Below are bulk modulus and formation energy for 18 crystals that contain tungsten. The values were computed with PET-MAD-S 1.6, using UPET.

```
crystal            bulk modulus (GPa)  formation energy (eV/atom)
AlIr2W (P4/mmm)                 235.9                      -0.635
W2MoSi5Ge (P1)                  192.6                      -0.217
TiTaW2 (Pmmm)                   185.9                      -0.068
Ti6WMoC2N2 (C2)                 199.8                      -0.967
RuWC2 (P3m1)                    259.8                       0.468
TiWCN (Cm)                      258.4                      -0.768
V3W2C5 (I-4m2)                  223.7                       0.142
W4Si5Ge3 (Cm)                   191.6                      -0.120
TaWMo2 (P2/m)                   196.4                      -0.073
Ta2WMo3 (Amm2)                  185.6                      -0.063
W2Mo5 (R-3m)                    195.2                      -0.001
Zr2HfW3N6 (P3)                  283.5                      -1.076
NbWSi4 (P2_1/m)                 176.4                      -0.377
TiAlIrW (F-43m)                 209.2                      -0.362
W2Mo2BP (P2_1)                  262.2                      -0.105
VW2CN2 (Cm)                     303.9                      -0.619
Ta2NbAl12W (Pmmm)               132.8                      -0.364
WMo2C3 (R32)                    284.7                      -0.194
```

Bulk modulus: maximum 303.9 GPa (VW2CN2), minimum 132.8 GPa (Ta2NbAl12W). No clear connection between bulk modulus and formation energy is apparent here. Ti6WMoC2N2 and TaWMo2 have nearly the same bulk modulus (199.8 GPa and 196.4 GPa) but clearly different formation energies (-0.967 eV/atom and -0.073 eV/atom). Of the crystals listed, 4 contain tantalum. Their mean bulk modulus is 175.2 GPa, against 234.1 GPa for the others.